Calculations with PBEsol in PySCF 2.15.1 provided the band gap and surface energy of the 11 films that contain selenium listed here.

```
crystal,crystal structure,film,band gap (eV),surface energy (J/m²)
CdHgSeS(11-20),R3m,4.2 Å,1.64,0.25
Cd2HgSeS2(11-20),P3m1,4.2 Å,1.85,0.29
Eu2TeSe(110),P4/mmm,6.2 Å,0.18,0.33
Pb2TeSe(11-20),R-3m,6.7 Å,0.00,0.55
Cd5Te4Se(11-20),R3m,4.5 Å,2.11,0.22
Pt2Te2SeS(11-20),P3m1,7.8 Å,0.00,1.06
ZnSe(10-10),wurtzite,13.8 Å,1.60,0.34
Ag2Se(100),Cmcm,9.2 Å,1.29,0.23
Sn5Te4Se(11-20),R-3m,6.6 Å,0.00,0.50
YHSe(11-20),P-6m2,5.7 Å,1.13,1.34
Ge2SnSe3(010),Cm,8.0 Å,0.77,0.30
```

YHSe(11-20) shows the highest surface energy in the table, 1.34 J/m², while Cd5Te4Se(11-20) shows the lowest, 0.22 J/m². The band gap and the surface energy tend to run in opposite directions: a larger band gap usually comes with a lower surface energy. YHSe(11-20) does not follow this tendency: its band gap is larger than that of Sn5Te4Se(11-20) (1.13 eV compared with 0.00 eV), yet its surface energy is higher (1.34 J/m² compared with 0.50 J/m²). Cd2HgSeS2(11-20) is also an exception: its band gap is larger than that of Ag2Se(100) (1.85 eV against 1.29 eV), yet its surface energy is higher (0.29 J/m² against 0.23 J/m²). The mean surface energy is 0.25 J/m² for the 3 crystals that contain cadmium and 0.58 J/m² for all others.